Calculated volume per atom, band gap and density of crystals that contain oxygen

Here we have 12 crystals that contain oxygen. For each one the table gives the volume per atom, band gap and density. These are calculated values, from PBEsol runs in Quantum ESPRESSO.

| crystal | structure | volume per atom (Å³) | band gap (eV) | density (g/cm³) |
|---|---|---|---|---|
| Ba2RuO4 | I4/mmm | 14.842 | 0.0 | 7.028 |
| Cd2Co3O5 | I-4m2 | 12.797 | 0.0 | 6.250 |
| Zn2SO | P3m1 | 15.294 | 0.0 | 4.854 |
| TiIr3O8 | C2/m | 10.563 | 0.0 | 9.858 |
| Al5CuO8 | Pmna | 9.282 | 0.3 | 4.172 |
| Ta2Zn2O7 | Fd-3m | 11.943 | 1.7 | 7.643 |
| Ba3HfTiO7 | I4mm | 14.892 | 1.9 | 6.972 |
| SrMg3O4 | Pm-3m | 11.869 | 2.0 | 3.927 |
| HfCdO3 | Cm | 12.308 | 2.1 | 9.144 |
| Ga3InO6 | R3 | 10.389 | 2.1 | 6.713 |
| MgZnSi2O6 | C2/c | 10.936 | 4.0 | 3.672 |
| Sr2HfSnO6 | I4/m | 13.362 | 4.1 | 7.064 |

Look at the volume per atom and density columns side by side. No clear trend appears in this set. A crystal's density is its mean atomic mass divided by its volume per atom. In u and Å³, the conversion factor to g/cm³ is 1.6605. Take Ta2Zn2O7 and SrMg3O4. By volume per atom they are almost twins, at 11.943 Å³ and 11.869 Å³. By density they differ clearly, at 7.643 g/cm³ and 3.927 g/cm³.